Computed with PBE (unnamed code): defect formation energy, outward shift of the neighbours and gap between filled and empty levels for 6 point defects in crystals that contain silicon.

| crystal | crystal structure | defect | defect formation energy (eV) | mean outward shift of neighbours (Å) | gap between filled and empty levels (eV) |
|---|---|---|---|---|---|
| Si | Cmcm | Si vacancy (site 2 of 3), cell of 35 atoms | 3.8 | −0.120 | 0.00 |
| SiC | zinc blende | Si vacancy, cell of 53 atoms | 7.3 | 0.188 | 0.00 |
| Si3Ge2SnN8 | Pm | N vacancy (site 8 of 8), cell of 27 atoms | 5.0 | 0.015 | 0.00 |
| SiGe11 | Cm | Si-on-Ge antisite (site 11 of 11), cell of 24 atoms | 0.1 | −0.039 | 0.02 |
| Si7Ge4Sn | Cm | Sn-on-Si antisite (site 1 of 7), cell of 24 atoms | 0.5 | 0.153 | 0.21 |
| SiO2 | P3_221 | Si vacancy, cell of 26 atoms | 7.6 | −0.094 | 0.26 |

Here the gap between filled and empty levels and the outward shift of the neighbours look unrelated.

Energies refer to neutral defects, and the pure elements serve as the reservoir for exchanged atoms.